# Crystals that contain zinc: formation energies

We compute the formation energies of 13 crystals that contain zinc with PBEsol, using VASP 6.6.1, and collect the results in the table. The mean atomic mass does not come from the calculations but follows from the formula. Such calculations cannot settle whether each crystal here can be made, and a few of them exist only on paper.

```
crystal,mean atomic mass (u),formation energy (eV/atom)
La2Zn17 (R-3m),73.12,-0.27
CaZn2SbAs (P3m1),73.50,-0.52
ZnCuF4 (Cmmm),34.15,-1.87
MgZnCl4 (Pc),38.58,-1.48
LiZn7 (P-6m2),58.07,-0.04
Zn5TeS4 (R3m),58.27,-0.68
MgZnSiGeO6 (R3),28.64,-2.27
ZnCd2Te2S (P3m1),96.24,-0.43
ZrZnN2 (P3m1),46.15,-1.05
ZnFeNiPb (P4mm),96.78,0.28
Ba3ZnCd2 (P-3m1),117.03,-0.25
Zn3Se2S (R3),64.36,-0.70
K2ZnCdSb2 (P-6m2),83.25,-0.34
```

Of all entries, ZnFeNiPb has the highest formation energy, at 0.28 eV/atom, and MgZnSiGeO6 has the lowest, at -2.27 eV/atom. A higher mean atomic mass tends to go with a higher formation energy in this set.

One exception involves CaZn2SbAs and LiZn7. The mean atomic mass of CaZn2SbAs is higher (73.50 u against 58.07 u), but its formation energy is lower (-0.52 eV/atom against -0.04 eV/atom). The comparison of ZnCd2Te2S with La2Zn17 gives a further exception. With 96.24 u against 73.12 u, ZnCd2Te2S has the higher mean atomic mass, while its formation energy of -0.43 eV/atom is lower than the -0.27 eV/atom of La2Zn17.